Crystals of space group P4/nmm that contain arsenic: net spin moment per atom and lattice parameter a

The net spin moment per atom and lattice parameter a below were calculated for 11 crystals of space group P4/nmm that contain arsenic with PBEsol, using the unnamed code.

| crystal | net moment per atom (μB) | a (Å) |
|---|---|---|
| LaCrAsS | 0.000 | 4.5290 |
| YCrAsS | 0.000 | 4.4405 |
| CeCrAsS | 0.000 | 4.1363 |
| ThCo2As2 | 0.123 | 4.1339 |
| LaCrAsO | 0.570 | 4.0557 |
| LaMnAs | 0.327 | 3.9966 |
| NdFeAsO | 0.715 | 3.8998 |
| SmCoAsF | 1.563 | 3.8906 |
| TbCuAs2 | 1.511 | 3.8814 |
| YFeAsO | 0.044 | 3.8461 |
| Fe2As | 1.050 | 3.5725 |

Of all entries, LaCrAsS has the largest lattice parameter a (4.5290 Å) and Fe2As the smallest lattice parameter a (3.5725 Å). Crystals with a larger lattice parameter a mostly have a smaller net spin moment per atom. LaCrAsO goes against this: its lattice parameter a is larger than that of YFeAsO (4.0557 Å against 3.8461 Å), yet its net spin moment per atom is larger (0.570 μB against 0.044 μB). SmCoAsF and Fe2As are another exception: SmCoAsF has the larger lattice parameter a (3.8906 Å against 3.5725 Å), but its net spin moment per atom is larger (1.563 μB against 1.050 μB). Crystals that contain sulfur (3 in the table) average 4.3686 Å in lattice parameter a, the rest 3.9096 Å.

These calculations say nothing about whether each crystal can be made, and some of them have only been proposed on paper.